# Calculated bulk modulus and longitudinal speed of sound of crystals that contain sodium

For 16 crystals that contain sodium, the bulk modulus and longitudinal speed of sound have been calculated with PBEsol, using VASP. The results are collected in the table below.

```
crystal                    bulk modulus (GPa)  longitudinal speed of sound (km/s)
Na2CdPb (F-43m)                         27.93                                 2.8
NaIn3Sb2Te2 (P-4m2)                     30.49                                 2.9
KNaBr2 (P4/mmm)                         17.88                                 3.2
CsNaCl2 (P4/mmm)                        17.60                                 3.2
NaSrSb (half-Heusler)                   26.11                                 3.5
CsNaF2 (P4/mmm)                         30.20                                 3.6
NaS3N (R-3c)                            20.63                                 3.7
Na3PN2O6 (Imm2)                         25.25                                 4.2
NaAgF3 (cubic perovskite)               69.63                                 4.6
Na3P (I4/mmm)                           28.99                                 4.9
NaSn2BiO6 (R3)                         125.55                                 5.4
Na3In2CoO6 (C2/m)                      109.94                                 5.9
NaSbN2 (R-3m)                          109.60                                 6.1
NaTa2AgO6 (Amm2)                       213.30                                 6.6
Na2TiO3 (Immm)                         112.88                                 7.7
Na2AlCoO4 (C2/m)                       146.04                                 8.0
```

The highest longitudinal speed of sound in the table belongs to Na2AlCoO4 (8.0 km/s), the lowest to Na2CdPb (2.8 km/s). The table shows a tendency for bulk modulus and longitudinal speed of sound to increase together, though not without exceptions. NaIn3Sb2Te2 and NaS3N form an exception: the higher bulk modulus belongs to NaIn3Sb2Te2 (30.49 GPa, compared with 20.63 GPa), whereas its longitudinal speed of sound (2.9 km/s) is lower than that of NaS3N (3.7 km/s).